We start with 10 crystals of space group C2/m that contain silicon. Their density of states near the Fermi level and mean nearest-neighbour distance were calculated with PBE in VASP, and the table shows the results.

| crystal | DOS within 0.2 eV of the Fermi level (states/eV per atom) | mean nearest-neighbour distance (Å) |
|---|---|---|
| LaTiFe4Si4 | 0.9 | 2.376 |
| LaZrFe4Si4 | 0.8 | 2.397 |
| LaHfFe4Si4 | 0.8 | 2.392 |
| ZrTi2MoSi4 | 0.6 | 2.531 |
| NbV2Si6 | 0.4 | 2.588 |
| Ta2NbSi6 | 0.3 | 2.686 |
| Zn2Si2Te3S3 | 0.3 | 2.442 |
| NbMo2Si6 | 0.3 | 2.636 |
| Si4Sn | 0.2 | 2.492 |
| NbReSi4 | 0.2 | 2.633 |

If you sort the table by mean nearest-neighbour distance, you will find that a larger mean nearest-neighbour distance generally means a lower density of states near the Fermi level. One exception is worth pointing out: Ta2NbSi6 has a larger mean nearest-neighbour distance than Si4Sn (2.686 Å against 2.492 Å), but its density of states near the Fermi level is higher, 0.3 states/eV per atom compared with 0.2 states/eV per atom. Another exception is found with ZrTi2MoSi4 and Zn2Si2Te3S3. ZrTi2MoSi4 has the larger mean nearest-neighbour distance of the two (2.531 Å against 2.442 Å), yet its density of states near the Fermi level is higher than that of Zn2Si2Te3S3 (0.6 states/eV per atom against 0.3 states/eV per atom). Averaged over the 3 crystals that contain lanthanum, the density of states near the Fermi level is 0.8 states/eV per atom. For the remaining crystals the average is 0.3 states/eV per atom.